Table of density and minimum direct gap for crystals that contain magnesium

The density and minimum direct gap of 16 crystals that contain magnesium were calculated with PW91. The program was SIESTA 5.4.2. The results are in the table. The mean atomic mass needs no calculation of the crystal. The formula is enough. Whether all of these crystals can be made is not shown by calculations of this kind. Some exist only on paper.

| crystal | structure | density (g/cm³) | minimum direct gap (eV) | mean atomic mass (u) |
|---|---|---|---|---|
| MgHgH3F | Amm2 | 5.61 | 0.978 | 41.2 |
| Mg2ZnCdO4 | P4/mmm | 5.43 | 2.022 | 36.3 |
| MgZnO2 | R-3m | 5.09 | 2.756 | 30.4 |
| Mg2Zn2CdO5 | R3m | 4.67 | 0.865 | 37.2 |
| Mg5Zn3O8 | R3m | 4.67 | 1.996 | 27.9 |
| Mg2ZnO3 | Immm | 4.54 | 3.264 | 27.0 |
| Mg3Hg2SeS4 | R3m | 4.46 | 0.515 | 68.1 |
| Mg3ZnO4 | P4/mmm | 4.26 | 3.266 | 25.3 |
| MgCd2S3 | P3m1 | 3.85 | 1.653 | 57.6 |
| Mg3CdO4 | P3m1 | 3.83 | 1.203 | 31.2 |
| Mg3Sb2 | Pn-3m | 3.49 | 0.272 | 63.3 |
| Mg3Cd2TeS4 | R3m | 3.48 | 0.421 | 55.4 |
| Mg2Ge | antifluorite | 3.00 | 0.992 | 40.4 |
| Mg6ZnS7 | R-3m | 2.87 | 2.280 | 31.1 |
| Mg3SeS2 | P3m1 | 2.41 | 2.665 | 36.0 |
| Mg3P2 | Pn-3m | 1.99 | 1.187 | 27.0 |

- Mg3ZnO4 has the largest minimum direct gap in the table, 3.266 eV. The smallest minimum direct gap belongs to Mg3Sb2, with 0.272 eV.
- There is a trend. A larger minimum direct gap tends to go with a lower mean atomic mass.
- Compare Mg3SeS2 and Mg3P2. The minimum direct gap is larger for Mg3SeS2, 2.665 eV against 1.187 eV. Still, the mean atomic mass of Mg3SeS2 is higher, 36.0 u against 27.0 u.
- Take the 7 crystals that contain zinc. Their minimum direct gap is 2.350 eV on average. The remaining crystals average 1.098 eV.